Mean nearest-neighbour distance, Young's modulus, maximum zone-centre phonon frequency without LO shift and bulk modulus of crystals that contain oxygen

The table below lists the mean nearest-neighbour distance, Young's modulus, maximum zone-centre phonon frequency without LO shift and bulk modulus of 11 crystals that contain oxygen, all calculated with SevenNet-l3i5 in SevenNet. Calculations like these don't tell us whether all of these crystals can actually be made. Some of them exist only on paper.

| crystal | mean nearest-neighbour distance (Å) | Young's modulus (GPa) | max. phonon at Γ, no LO shift (cm⁻¹) | bulk modulus (GPa) |
|---|---|---|---|---|
| Zr3Hf3O2 (C2) | 2.2549 | 123.77 | 330 | 136 |
| Zn2Cd5O7 (C2/m) | 2.2281 | 114.26 | 437 | 132 |
| Na2PbO2 (I4/mmm) | 2.2502 | 45.82 | 438 | 30 |
| GdGa3O6 (R3) | 1.9907 | 155.77 | 630 | 153 |
| Rb6AlTlO6 (Cm) | 2.3061 | 25.41 | 648 | 32 |
| BaSrTiSnO6 (Pmm2) | 2.1336 | 203.23 | 729 | 133 |
| VGeO4 (Cmmm) | 1.9103 | 285.05 | 737 | 238 |
| HfTi2WO8 (Pmmm) | 2.0145 | 216.88 | 737 | 203 |
| In3WMo2O12 (C2/m) | 2.0128 | 166.99 | 762 | 172 |
| Hf2SiSnO8 (I-4m2) | 1.8564 | 182.21 | 912 | 196 |
| AlFeN2O8 (C2) | 1.4523 | 47.63 | 1035 | 58 |

The highest Young's modulus belongs to VGeO4 (285.05 GPa), the lowest to Rb6AlTlO6 (25.41 GPa). There is a rough trend. A higher bulk modulus usually comes with a higher Young's modulus. This does not hold for GdGa3O6 and BaSrTiSnO6, though: the bulk modulus of GdGa3O6 is higher (153 GPa compared with 133 GPa), yet its Young's modulus is lower than that of BaSrTiSnO6 (155.77 GPa compared with 203.23 GPa).